**A table of films that contain indium with their mean nearest-neighbour distance and surface energy**

We calculated the mean nearest-neighbour distance and surface energy of 10 films that contain indium with PET-MAD-S 1.6 in UPET 0.3.1, and the table collects the results.

| crystal | crystal structure | film | mean nearest-neighbour distance (Å) | surface energy (J/m²) |
|---|---|---|---|---|
| Sc2GaInN4(010) | P2_1/m | 6.3 Å | 2.001 | 2.08 |
| InAlN2(100) | Pmn2_1 | 6.6 Å | 1.891 | 1.66 |
| GaIn2N3(100) | I-4m2 | 6.9 Å | 2.008 | 1.55 |
| InGaZnO4(11-20) | R3m | 4.9 Å | 1.934 | 1.37 |
| GaIn4As5(100) | I-4 | 19.0 Å | 2.578 | 0.92 |
| AlInAs2(11-20) | R3m | 8.4 Å | 2.484 | 0.65 |
| Ga3InSb4(11-20) | R3m | 4.5 Å | 2.641 | 0.44 |
| InBi(10-10) | NiAs type | 14.4 Å | 3.058 | 0.40 |
| InAgSeS(11-20) | R3m | 3.8 Å | 2.394 | 0.21 |
| InSb2P3(11-20) | P-6m2 | 9.2 Å | 2.495 | 0.17 |

Crystals with a higher surface energy mostly have a smaller mean nearest-neighbour distance. For GaIn4As5(100) and InAgSeS(11-20), the surface energy is 0.92 J/m² and 0.21 J/m², and the mean nearest-neighbour distance is 2.578 Å and 2.394 Å. Here the crystal with the higher surface energy has the larger mean nearest-neighbour distance, against the tendency. A second case of this kind involves Ga3InSb4(11-20) and InSb2P3(11-20). Here Ga3InSb4(11-20) has the higher surface energy (0.44 J/m² versus 0.17 J/m²), and still the mean nearest-neighbour distance of Ga3InSb4(11-20), 2.641 Å, is larger than that of InSb2P3(11-20), 2.495 Å. Averaged over the 3 crystals that contain nitrogen, the surface energy is 1.76 J/m². For the remaining crystals the mean is 0.59 J/m².